For this table we took 9 crystals that contain lead and ran optB88-vdW calculations in VASP to get their minimum direct gaps. We did not relax the structures in these runs. That had been done beforehand with r2SCAN. We did not compute the mean atomic mass. We just read it off the chemical formula.

```json
[
  {"crystal": "Ag2GePbS4", "structure": "Ama2", "minimum direct gap (eV)": 1.5, "mean atomic mass (u)": 78},
  {"crystal": "Ag2GePbO4", "structure": "Ama2", "minimum direct gap (eV)": 1.6, "mean atomic mass (u)": 70},
  {"crystal": "Ag2GePbTe4", "structure": "Ama2", "minimum direct gap (eV)": 0.7, "mean atomic mass (u)": 126},
  {"crystal": "Cs2GePbO4", "structure": "C2", "minimum direct gap (eV)": 2.6, "mean atomic mass (u)": 76},
  {"crystal": "ZrHfPb2O6", "structure": "P4/mmm", "minimum direct gap (eV)": 2.4, "mean atomic mass (u)": 78},
  {"crystal": "Ag2GePbSe4", "structure": "Ama2", "minimum direct gap (eV)": 1.1, "mean atomic mass (u)": 101},
  {"crystal": "Zr2HfPb3Se9", "structure": "P3m1", "minimum direct gap (eV)": 0.4, "mean atomic mass (u)": 113},
  {"crystal": "HfSnPb2O6", "structure": "P4/mmm", "minimum direct gap (eV)": 2.6, "mean atomic mass (u)": 81},
  {"crystal": "Zn5PbTe6", "structure": "P3m1", "minimum direct gap (eV)": 1.0, "mean atomic mass (u)": 108}
]
```

Going down the group in the series Ag2GePbO4 1.6 eV, Ag2GePbS4 1.5 eV, Ag2GePbSe4 1.1 eV, Ag2GePbTe4 0.7 eV, the minimum direct gap fell at every step. As a tendency rather than a strict rule, the crystals with the higher mean atomic masses had the smaller minimum direct gaps. Take HfSnPb2O6 and Ag2GePbO4. HfSnPb2O6 had a higher mean atomic mass (81 u vs. 70 u) but a larger minimum direct gap (2.6 eV vs. 1.6 eV), which went against the trend. Among the 4 crystals that contain oxygen, the average minimum direct gap was 2.3 eV, against 0.9 eV among all the others.